Calculated defect formation energy and density of states near the Fermi level of point defects in crystals that contain tellurium

The calculations used LDA in VASP 6.6.1 and cover 10 point defects in crystals that contain tellurium. For each, the table gives the defect formation energy and density of states near the Fermi level.

| crystal | crystal structure | defect | defect formation energy (eV) | DOS within 0.4 eV of the Fermi level (states/eV per atom) |
|---|---|---|---|---|
| Bi2TeO2 | I4/mmm | Bi-on-Te antisite, cell of 25 atoms | 1.533 | 0.161 |
| Li5ScTeN2 | P4/mmm | Sc interstitial, cell of 37 atoms | -0.717 | 0.202 |
| CdPbTe2 | R-3m | Cd-on-Te antisite, cell of 28 atoms | 1.561 | 0.255 |
| GaAuTe2 | P3m1 | Ga interstitial, cell of 37 atoms | 0.188 | 0.316 |
| ZrSnTe | P4/nmm | Te-on-Zr antisite, cell of 24 atoms | 3.880 | 0.321 |
| GaInTe2 | R-3m | In vacancy, cell of 27 atoms | 0.423 | 0.359 |
| PdPTe | Cm | Te-on-Pd antisite, cell of 24 atoms | 1.204 | 0.393 |
| PdTeSe | P3m1 | Pd vacancy, cell of 26 atoms | 1.647 | 0.440 |
| CoPdTe4 | P2/m | B interstitial, −1.6% biaxial strain in the (001) plane, cell of 25 atoms | 2.226 | 0.480 |
| Cr2Te3 | R-3 | Cr vacancy (7-fold site), cell of 29 atoms | -0.196 | 0.622 |

Of all crystals listed, the Cr vacancy in Cr2Te3 has the highest density of states near the Fermi level (0.622 states/eV per atom), while the Bi-on-Te antisite in Bi2TeO2 has the lowest density of states near the Fermi level (0.161 states/eV per atom). For these crystals, knowing the density of states near the Fermi level says little about the defect formation energy. For the 3 crystals that contain palladium, the mean density of states near the Fermi level is 0.438 states/eV per atom. The remaining crystals average 0.319 states/eV per atom. The density of states near the Fermi level is almost equal for the Ga interstitial in GaAuTe2 (0.316 states/eV per atom) and the Te-on-Zr antisite in ZrSnTe (0.321 states/eV per atom), whereas the defect formation energy is 0.188 eV and 3.880 eV, respectively. Each defect is neutral. The reported energies correspond to exchange of atoms with the pure elements.